Project table of crystals of four elements with volume per atom and density of states near the Fermi level

For this entry we calculated the volume per atom and density of states near the Fermi level of 10 crystals of four elements, using r2SCAN as implemented in VASP.

| crystal | volume per atom (Å³) | DOS within 0.2 eV of the Fermi level (states/eV per atom) |
|---|---|---|
| GaInSbP (P4mm) | 24.56 | 0.326 |
| NiCuAu2Sn2 (Immm) | 17.64 | 0.413 |
| RuPbBi2O6 (Pmm2) | 16.43 | 0.191 |
| Ni3WSi3Ge (Pm) | 12.99 | 0.407 |
| TaCrAlC (P-3m1) | 12.68 | 0.389 |
| CoWPb2O6 (Fm-3m) | 12.61 | 0.472 |
| ZrHf2CN2 (P3m1) | 12.04 | 0.255 |
| NbWSi3C5 (P3m1) | 11.57 | 0.282 |
| Nb3VC2N2 (R3m) | 10.48 | 0.501 |
| FeCoNi2B4 (Pm) | 7.74 | 0.396 |

In this table, the volume per atom and the density of states near the Fermi level show no clear relation to each other.